### Formation energy, band gap and mean nearest-neighbour distance in a set of crystals of space group P4/nmm that contain fluorine

We calculated the formation energy, band gap and mean nearest-neighbour distance of 9 crystals of space group P4/nmm that contain fluorine with PBE+D3(BJ), using VASP. The table shows the results.

| crystal | formation energy (eV/atom) | band gap (eV) | mean nearest-neighbour distance (Å) |
|---|---|---|---|
| BaPbF4 | -3.13 | 4.148 | 2.401 |
| SbIF4 | -1.58 | 0.000 | 2.138 |
| SrBiS2F | -1.91 | 0.858 | 2.566 |
| SrPbF4 | -3.08 | 4.191 | 2.350 |
| PIF4 | -1.86 | 1.939 | 1.832 |
| BaBiS2F | -1.89 | 0.886 | 2.630 |
| CaPbF4 | -2.99 | 4.206 | 2.295 |
| BaSnF4 | -3.16 | 3.533 | 2.351 |
| AsIF4 | -1.39 | 0.000 | 1.986 |

As a tendency, the formation energy decreases as the band gap increases, so crystals with a larger band gap mostly show a lower formation energy. The tendency does not hold for CaPbF4 and BaSnF4. Although the band gap of CaPbF4 is larger (4.206 eV against 3.533 eV), its formation energy is higher (-2.99 eV/atom against -3.16 eV/atom). PIF4 and SrBiS2F form another exception: PIF4 has the larger band gap (1.939 eV against 0.858 eV), but its formation energy of -1.86 eV/atom is higher than the -1.91 eV/atom of SrBiS2F. Going down the group in the series PIF4 -1.86 eV/atom, AsIF4 -1.39 eV/atom, SbIF4 -1.58 eV/atom does not change the formation energy in a consistent way.